**Crystals that contain lead: effective electron mass and band gap**

This table presents the effective electron mass and band gap of 8 crystals that contain lead. The values were computed with AM05 using SIESTA. The underlying structures are those obtained from an earlier relaxation with PBEsol. The mean atomic mass given in the table is derived from the composition rather than from the calculations. Band gaps calculated with AM05 are usually smaller than measured ones.

| crystal | structure | mean atomic mass (u) | electron mass (mₑ) | band gap (eV) |
|---|---|---|---|---|
| SrTi2PbO6 | I-42m | 48.65 | 0.60 | 1.870 |
| SrZr2PbO6 | I-42m | 57.33 | 0.50 | 3.354 |
| BaZr2PbO6 | Amm2 | 62.30 | 0.60 | 3.314 |
| SrSn2PbO6 | I-42m | 62.82 | 0.43 | 1.365 |
| ZrTiPb2O6 | R3m | 64.95 | 1.15 | 2.569 |
| Ba2ZrPbO6 | P4/mmm | 66.91 | 0.19 | 0.375 |
| TiSn2Pb3O9 | Pm | 70.06 | 0.42 | 1.496 |
| ZrHfSn2Pb4O12 | Amm2 | 76.40 | 0.45 | 2.231 |

The band gap ranges from 0.375 eV for Ba2ZrPbO6 to 3.354 eV for SrZr2PbO6. As a rule, those crystals whose band gap is larger also have an effective electron mass that is larger. Not every crystal fits. SrZr2PbO6 has a larger band gap than ZrTiPb2O6 (3.354 eV against 2.569 eV), but a smaller effective electron mass (0.50 mₑ against 1.15 mₑ).